This table gives calculated values of the bulk modulus and Young's modulus for 15 crystals of space group P4/mmm. The calculations were carried out with MACE-MPA-0 in MACE 0.3.16.

```
crystal        bulk modulus (GPa)  Young's modulus (GPa)
HfWO4                      275.62                 261.87
TaAl5Rh4                   200.09                 248.01
YScAs2                      79.01                 126.35
LaTi2AgO6                  193.25                 216.46
SrTi2SnO6                  179.36                 235.38
Ag6IClO2                    62.79                  26.47
MnCo2Ni2CuPt2              183.00                 219.67
HfTaPb2O6                  167.73                 171.88
ZnCdO2                     146.20                 140.88
HgCdSe2                     52.64                  55.46
Ba3Zr2SnO9                 141.87                 208.82
CaMgTi2P4                   82.28                 119.97
Fe2PdRh                    161.83                 174.53
TiMoN2                     280.15                 218.39
Ba2NbCoO6                  114.21                 150.86
```

The highest bulk modulus in the table belongs to TiMoN2 (280.15 GPa), while HgCdSe2 has the lowest (52.64 GPa). The bulk modulus and the Young's modulus tend to rise together: most crystals with a higher bulk modulus also have a higher Young's modulus. A case that does not fit is that of LaTi2AgO6 and SrTi2SnO6. The bulk modulus is 193.25 GPa for LaTi2AgO6 and 179.36 GPa for SrTi2SnO6, and the Young's modulus is 216.46 GPa and 235.38 GPa, so the crystal with the higher bulk modulus here has the lower Young's modulus. Likewise, HfTaPb2O6 has a higher bulk modulus than Ba3Zr2SnO9 (167.73 GPa and 141.87 GPa, respectively), and yet its Young's modulus is lower, with 171.88 GPa compared with 208.82 GPa.

Whether all of these crystals can be prepared is not something calculations of this kind can show. Some of them have so far been described only in theory.